Unnamed-code calculations at the r2SCAN+D3(BJ)-ATM level were carried out for 6 point defects in crystals that contain aluminium, and the resulting maximum gap near the Fermi level, change in volume per atom and distance to the site's neighbours are tabulated below.

| crystal | crystal structure | defect | max. gap near the Fermi level (eV) | change in volume (%) | mean distance to neighbours (Å) |
|---|---|---|---|---|---|
| AlAs | zinc blende | Re-doped, cell of 54 atoms | 0.643 | 0.03 | 2.411 |
| Al2Ga2As3P | P-4m2 | Se-doped, cell of 32 atoms | 1.469 | 0.86 | 2.538 |
| Al2GaAs2P | Cm | 25% Te | 1.589 | 2.94 | 2.689 |
| Mg2AlAgS4 | I-42m | Zn-doped, cell of 40 atoms | 2.958 | -0.76 | 2.346 |
| LaAlO3 | R-3c | W-doped, cell of 40 atoms | 2.968 | 3.07 | 2.048 |
| Al3InO6 | R3 | Ge-doped, cell of 40 atoms | 3.623 | 1.59 | 2.043 |

The largest distance to the site's neighbours in the table is found for Al2GaAs2P with 25% Te (2.689 Å), the smallest for Ge-doped Al3InO6 (2.043 Å). Crystals with a larger distance to the site's neighbours tend to have a smaller maximum gap near the Fermi level. An exception is formed by Al2GaAs2P with 25% Te and Re-doped AlAs: the distance to the site's neighbours of Al2GaAs2P with 25% Te (2.689 Å) is larger than that of Re-doped AlAs (2.411 Å), yet its maximum gap near the Fermi level (1.589 eV) is larger than that of Re-doped AlAs (0.643 eV). The 3 crystals that contain arsenic have a mean distance to the site's neighbours of 2.546 Å, the others one of 2.146 Å.